Calculated mean nearest-neighbour distance, estimated Vickers hardness and transverse speed of sound for elemental crystals

The mean nearest-neighbour distance, estimated Vickers hardness and transverse speed of sound shown here for 15 elemental crystals come from PET-OMAD-S calculations run in UPET.

| crystal | structure | mean nearest-neighbour distance (Å) | estimated Vickers hardness (GPa) | transverse speed of sound (km/s) |
|---|---|---|---|---|
| Sn | Cmcm | 2.82 | 2.07 | 1.62 |
| Sn | R-3 | 2.86 | 3.00 | 1.75 |
| Sn | diamond | 2.83 | 2.79 | 1.80 |
| Ge | Ia-3 | 2.45 | 4.55 | 2.28 |
| Ge | I4/mmm | 2.45 | 4.30 | 2.39 |
| Ge | P4_32_12 | 2.48 | 5.31 | 2.43 |
| Ge | R-3 | 2.48 | 5.55 | 2.49 |
| Ge | diamond | 2.46 | 5.95 | 2.73 |
| Si | Ia-3 | 2.34 | 5.86 | 3.87 |
| Si | R-3 | 2.36 | 6.28 | 3.96 |
| Si | I4/mmm | 2.34 | 5.37 | 4.02 |
| Si | Cmcm | 2.34 | 6.55 | 4.48 |
| Si | diamond | 2.35 | 7.66 | 4.67 |
| C | I4/mmm | 1.52 | 62.98 | 11.14 |
| C | diamond | 1.54 | 71.13 | 11.51 |

In most cases, the crystals whose transverse speed of sound is higher also have a higher estimated Vickers hardness. Against the tendency, Si (I4/mmm) has a higher transverse speed of sound than Ge (diamond) (4.02 km/s against 2.73 km/s) and still an estimated Vickers hardness that is lower, 5.37 GPa against 5.95 GPa.

Averaged over the 3 crystals that contain tin, the transverse speed of sound is 1.72 km/s. For the rest it is 4.66 km/s. Of all entries, C (diamond) has the highest transverse speed of sound, at 11.51 km/s, and Sn (Cmcm) the lowest, at 1.62 km/s.